GFN1-xTB calculations performed in tblite provide the Poisson's ratio, effective electron mass and shear modulus of the 11 crystals that contain carbon collected here.

```
crystal            Poisson's ratio  electron mass (mₑ)  shear modulus (GPa)
ZrSi3C4 (Amm2)               0.323                1.75                   69
HfSi3C4 (Amm2)               0.304                0.63                   75
Si9SnC2 (P3)                 0.299                0.52                   53
Si3Ge5Sn2C10 (C2)            0.246                0.47                  107
Si3Ge2PbC6 (P31m)            0.246                0.97                  107
SiGe7Sn2C10 (C2)             0.245                0.52                  102
Ge3C5 (P-43m)                0.229                0.77                  142
GeSnC14 (Amm2)               0.227                0.67                  249
GeC (P6_3mc)                 0.222                0.35                  109
Si3C5 (P-43m)                0.222                0.62                  172
SiC7 (P-43m)                 0.210                0.51                  283
```

Poisson's ratio and shear modulus are negatively correlated in this set: crystals whose Poisson's ratio is higher mostly have a lower shear modulus. One exception concerns Si3Ge5Sn2C10 and SiGe7Sn2C10. The Poisson's ratio is higher for Si3Ge5Sn2C10 (0.246) than for SiGe7Sn2C10 (0.245), whereas the shear modulus is higher for Si3Ge5Sn2C10 (107 GPa) than for SiGe7Sn2C10 (102 GPa). Although the Poisson's ratio of Ge3C5, 0.229, is almost equal to that of GeSnC14, 0.227, their shear moduli differ clearly, at 142 GPa and 249 GPa. No crystal in the table exceeds the shear modulus of SiC7 (283 GPa), and none falls below that of Si9SnC2 (53 GPa). Whether each of these crystals can actually be made is not established by such calculations. Some are known only on paper.